Volume per atom and formation energy of crystals of three elements

The table below lists the volume per atom and formation energy of 14 crystals of three elements, as calculated with PET-OMAD-S in UPET. It should be kept in mind that the mean atomic mass is determined by the formula, not by the calculations.

| crystal | volume per atom (Å³) | formation energy (eV/atom) | mean atomic mass (u) |
|---|---|---|---|
| Ge6SnPb5 (P-4m2) | 31.12 | 0.23 | 133 |
| InAuSb2 (P3m1) | 31.07 | 0.12 | 139 |
| WMoC (I-4m2) | 12.25 | −0.05 | 97 |
| Au3BiTe4 (C2/m) | 26.13 | −0.06 | 164 |
| Hg2GeSe4 (I-4) | 25.97 | −0.24 | 113 |
| LiBeSb (P4/nmm) | 17.44 | −0.25 | 46 |
| AlInTe3 (R-3) | 29.09 | −0.27 | 105 |
| SnPb4S5 (Immm) | 25.30 | −0.53 | 111 |
| HfTi3Si4 (Pmm2) | 15.06 | −0.58 | 54 |
| ScGa3N4 (Pm-3m) | 9.98 | −0.59 | 39 |
| TiRuSi (Pnma) | 14.16 | −0.85 | 59 |
| Nb3AsP2 (C2) | 16.12 | −0.98 | 69 |
| Zr3AlN (Cmcm) | 17.07 | −1.08 | 63 |
| Hf4CN3 (Cmmm) | 11.58 | −1.76 | 96 |

In general, the mean atomic mass increases with the volume per atom, although the correspondence is not strict. One departure concerns LiBeSb and WMoC. With a volume per atom of 17.44 Å³, LiBeSb exceeds WMoC (12.25 Å³), while its mean atomic mass, at 46 u, is lower than that of WMoC, at 97 u.

The comparison of HfTi3Si4 with Hf4CN3 likewise departs from the trend. Here HfTi3Si4 exhibits the larger volume per atom (15.06 Å³ versus 11.58 Å³), yet its mean atomic mass of 54 u is lower than the 96 u found for Hf4CN3. Separating out the 3 crystals that contain nitrogen gives a mean volume per atom of 12.88 Å³ for this group and 22.16 Å³ for the others.